## Computed change in volume per atom and density of states near the Fermi level for point defects in crystals that contain vanadium

The values in the table are the change in volume per atom and density of states near the Fermi level of 14 point defects in crystals that contain vanadium, each calculated with PBEsol in Quantum ESPRESSO.

```
crystal    crystal structure                      defect  change in volume (%)  DOS within 0.4 eV of the Fermi level (states/eV per atom)
VWCN                     R3m                       25% O                 1.313                                                      0.513
VO2                 P4_2/mnm  Ge-doped, cell of 24 atoms                 0.167                                                      0.485
TaVN2                    P-6                    16.7% Sb                 3.299                                                      0.260
V3Co                   Pm-3n  Mn-doped, cell of 32 atoms                 0.231                                                      0.929
Hf2NbVC4                Pmmm                       25% N                -1.267                                                      0.463
VAlC2                   P3m1  Mo-doped, cell of 32 atoms                 0.808                                                      0.343
TiVCN                    R3m  Fe-doped, cell of 28 atoms                -0.548                                                      0.473
Ta2V2CrN5               P3m1                     6.67% C                 0.380                                                      0.351
TiVBe4                 F-43m                      25% Zr                 2.654                                                      0.626
V3Si                   Pm-3n  Hf-doped, cell of 32 atoms                 2.083                                                      1.222
Zr3VC4                 Pm-3m  Ta-doped, cell of 32 atoms                 0.843                                                      0.345
HfVSi                 P4/nmm                    12.5% Zr                 0.275                                                      0.478
TaNbVN3                  P-6                     16.7% S                 8.611                                                      0.399
NbVCO                    R3m                     14.3% P                 3.554                                                      0.496
```

Knowing the density of states near the Fermi level of a crystal here said little about its change in volume per atom. No crystal in the table exceeded the change in volume per atom of TaNbVN3 with 16.7% S, which came to 8.611 %, and none fell below the -1.267 % of Hf2NbVC4 with 25% N. The mean change in volume per atom was 4.097 % for the 3 crystals that contain tantalum and 0.919 % for the remainder.